# Point defects in crystals that contain tin: calculated maximum gap near the Fermi level and maximum atomic spin moment

Here we gather the calculated maximum gap near the Fermi level and maximum atomic spin moment of 10 point defects in crystals that contain tin. Every value was obtained with HSE06 using VASP 6.6.1. Before these calculations, the crystal structures had been relaxed with a different method, namely PBE.

| crystal | crystal structure | defect | max. gap near the Fermi level (eV) | max. spin moment of an atom (μB) |
|---|---|---|---|---|
| Sn3Se4S2 | – | Bi-doped, sheet, cell of 27 atoms | 1.06 | 0.2 |
| SnSiO4 | P-42_1m | Sn vacancy, cell of 23 atoms | 1.14 | 0.7 |
| CdSnCl6 | – | Cl-on-Sn antisite, sheet, cell of 32 atoms | 1.29 | 0.4 |
| K2SnAs2S6 | P-3 | K vacancy, cell of 32 atoms | 1.59 | 0.0 |
| Ge5SnN8 | R-3m | 20% Ga | 1.75 | 0.2 |
| Cd2SnO4 | Pbam | Cu-doped, cell of 28 atoms | 1.85 | 0.7 |
| Mg2GeSnO6 | R3 | Sb-doped, cell of 40 atoms | 2.33 | 0.2 |
| Rb2Sn2O3 | R-3m | Sn vacancy, cell of 27 atoms | 2.52 | 0.0 |
| Mg4GeSnO8 | P3m1 | Li-doped, cell of 28 atoms | 3.61 | 0.3 |
| Si2SnO6 | C2 | Ga-doped, cell of 36 atoms | 4.49 | 0.2 |

The two ends of the table in maximum gap near the Fermi level are Ga-doped Si2SnO6, with 4.49 eV, and Bi-doped Sn3Se4S2, with 1.06 eV, the former having the largest maximum gap near the Fermi level and the latter the smallest maximum gap near the Fermi level. No clear trend emerges when the maximum gap near the Fermi level is set against the maximum atomic spin moment for the crystals listed here. Among the crystals in the table, 6 contain oxygen. Their mean maximum gap near the Fermi level is 2.66 eV, whereas the mean for the others is 1.42 eV.